Table of ionisation energy, electron affinity and band gap: films with (11-20) faces

Listed below are 9 films with (11-20) faces together with their ionisation energy, electron affinity and band gap. The values come from LDA calculations performed in SIESTA. Before these calculations, all structures were relaxed with HSE06.

```
crystal            crystal structure    film  ionisation energy (eV)  electron affinity (eV)  band gap (eV)
BaMg2As2(11-20)                P-3m1   8.9 Å                     4.0                     2.6            1.3
ZnHgS2(11-20)                    R3m   4.0 Å                     6.1                     3.9            2.2
Mg3N2(11-20)                    R-3c   5.4 Å                     2.7                     2.3            0.4
ZnInAsTe(11-20)                  R3m   4.3 Å                     5.4                     3.6            1.8
CuScO2(11-20)                   R-3m   6.4 Å                     4.9                     2.3            2.6
RbGaSbH(11-20)                  P3m1   8.7 Å                     4.0                     2.6            1.4
MgSnPbSe3(11-20)                P3m1   8.3 Å                     4.9                     3.6            1.3
ZnInAsSe(11-20)                  R3m  16.7 Å                     5.3                     4.5            0.8
Zn2Cd2SeS3(11-20)                R3m  10.0 Å                     5.9                     4.2            1.8
```

- Among the crystals listed, ZnHgS2(11-20) has the highest ionisation energy, at 6.1 eV, while Mg3N2(11-20) has the lowest, at 2.7 eV.
- Taken as a whole, the entries with a higher ionisation energy also show a larger electron affinity in most cases.
- The trend does not hold for ZnHgS2(11-20) and ZnInAsSe(11-20). Although the ionisation energy of ZnHgS2(11-20) is higher (6.1 eV compared with 5.3 eV), its electron affinity of 3.9 eV is smaller than the 4.5 eV of ZnInAsSe(11-20).
- A mean ionisation energy of 5.7 eV is found for the 4 crystals that contain zinc, against 4.1 eV for all other entries.